## Worked example: lattice parameter a, refractive index, density and formation energy for crystals of space group P-43m that contain oxygen

The lattice parameter a, refractive index, density and formation energy of 7 crystals of space group P-43m that contain oxygen are given below. These values come from calculations with PBE in VASP.

| crystal | a (Å) | long-wavelength refractive index | density (g/cm³) | formation energy (eV/atom) |
|---|---|---|---|---|
| KLi7O4 | 4.973 | 1.766 | 2.048 | −1.5455 |
| NaLi7O4 | 4.782 | 1.716 | 2.058 | −1.7215 |
| Na5Li3O4 | 5.309 | 1.757 | 2.217 | −1.3462 |
| Li7AgO4 | 4.860 | 1.895 | 3.189 | −1.5346 |
| Hf3TiO8 | 5.069 | 2.337 | 9.067 | −3.3957 |
| ZrHf3O8 | 5.108 | 2.289 | 9.402 | −3.4748 |
| Hf3SnO8 | 5.126 | 2.260 | 9.645 | −3.0147 |

The refractive index ranges from 1.716 for NaLi7O4 to 2.337 for Hf3TiO8. So Hf3TiO8 has the highest value, and NaLi7O4 has the lowest. There is a general trend between the refractive index and the density. It is not strict, but a higher refractive index mostly means a higher density.

An example against the trend is Hf3TiO8 compared with Hf3SnO8. With 2.337 against 2.260, Hf3TiO8 has the higher refractive index. Its density, however, is lower: 9.067 g/cm³ against 9.645 g/cm³. The mean refractive index depends on the group. It is 1.784 for the 4 crystals that contain lithium. It is 2.295 for those that do not.